The table below lists band gap and lattice parameter a for 10 crystals of space group Im-3m that contain lead. All values were calculated with r2SCAN in VASP.

| crystal | band gap (eV) | a (Å) |
|---|---|---|
| In3Pd12Pb | 0.0 | 8.0484 |
| InPd12Pb3 | 0.0 | 8.1206 |
| SrCa3Pb12 | 0.0 | 9.8944 |
| Sr3CaPb12 | 0.0 | 9.9859 |
| Cs4Cd3PbBr12 | 2.4 | 11.2769 |
| Cs4CdPb3Br12 | 2.0 | 11.6788 |
| Cs4Sn3PbBr12 | 0.9 | 11.7111 |
| Cs4CaPb3Br12 | 2.8 | 11.7760 |
| Cs4SnPb3Br12 | 1.6 | 11.8202 |
| CsRb3Pb4Br12 | 2.0 | 11.8475 |

In most cases, a larger lattice parameter a goes with a larger band gap. Cs4SnPb3Br12 and Cs4Cd3PbBr12 go against this. Cs4SnPb3Br12 has the larger lattice parameter a (11.8202 Å against 11.2769 Å), yet its band gap is smaller: 1.6 eV against 2.4 eV.

Whether each of these crystals can actually be made is not shown by these calculations. Some are known only on paper.